# Titanium-doped crystals: calculated substitution energy, distance to the site's neighbours and density of states near the Fermi level

For 11 titanium-doped crystals, the table reports substitution energy, distance to the site's neighbours and density of states near the Fermi level as obtained from calculations with HSE06. These calculations were carried out in the unnamed plane-wave code.

```
crystal    crystal structure                      defect  substitution energy (eV)  mean distance to neighbours (Å)  DOS within 0.4 eV of the Fermi level (states/eV per atom)
ZrTe                 WC type  Ti-doped, cell of 36 atoms                      0.89                           2.8513                                                        0.2
ZrHfSbAs              P6_3mc  Ti-doped, cell of 32 atoms                      0.81                           2.7360                                                        0.2
YZrN2                   R-3m  Ti-doped, cell of 28 atoms                      0.81                           2.2402                                                        0.2
Zr5Ge3              P6_3/mcm  Ti-doped, cell of 32 atoms                      0.72                           3.2210                                                        0.4
Hf2Ge                 I4/mcm  Ti-doped, cell of 24 atoms                      0.36                           3.1851                                                        0.3
V                        bcc  Ti-doped, cell of 32 atoms                      0.34                           2.6649                                                        1.2
Hf4BiAsP2              P-6m2  Ti-doped, cell of 32 atoms                      0.22                           2.4671                                                        0.2
TaN                  WC type  Ti-doped, cell of 36 atoms                     -0.45                           2.2157                                                        0.2
Nb3S4                 P6_3/m  Ti-doped, cell of 28 atoms                     -0.57                           2.6339                                                        0.2
TaC                rock salt  Ti-doped, cell of 54 atoms                     -1.04                           2.2159                                                        0.2
IrO2                  rutile  Ti-doped, cell of 24 atoms                     -6.88                           1.9461                                                        0.3
```

The substitution energy ranges from -6.88 eV for Ti-doped IrO2 to 0.89 eV for Ti-doped ZrTe. Crystals with a higher substitution energy tend to have a larger distance to the site's neighbours. One exception concerns Ti-doped YZrN2 and Ti-doped V. Of the two, Ti-doped YZrN2 has the higher substitution energy, at 0.81 eV compared with 0.34 eV. Its distance to the site's neighbours of 2.2402 Å is nevertheless smaller than the 2.6649 Å found for Ti-doped V. The comparison of Ti-doped ZrTe with Ti-doped Zr5Ge3 gives a further counterexample. Although Ti-doped ZrTe has a higher substitution energy than Ti-doped Zr5Ge3 (0.89 eV against 0.72 eV), its distance to the site's neighbours is smaller (2.8513 Å against 3.2210 Å). The defects are neutral. Their energies refer to atoms exchanged with the pure elements.